**Crystals of the CsCl type and their density and lattice parameter a**

The numbers below are calculated, not measured. They give density and lattice parameter a for 6 crystals of the CsCl type, from optB88-vdW runs in VASP. The mean atomic mass is not a result of the runs. It comes from the formula.

```
crystal,density (g/cm³),mean atomic mass (u),a (Å)
ZnAu,13.41,131.2,3.191
AlP,3.09,29.0,3.147
InPd,10.21,110.6,3.302
YHg,9.45,144.7,3.705
LiHg,9.27,103.8,3.338
BAs,5.35,42.9,2.985
```

The lattice parameter a ranges from 2.985 Å for BAs to 3.705 Å for YHg. If you sort by mean atomic mass, the lattice parameter a mostly rises along with it. A higher mean atomic mass tends to mean a larger lattice parameter a. It doesn't hold for every pair. ZnAu has a mean atomic mass of 131.2 u and LiHg one of 103.8 u. Still, the lattice parameter a of ZnAu (3.191 Å) is smaller than that of LiHg (3.338 Å).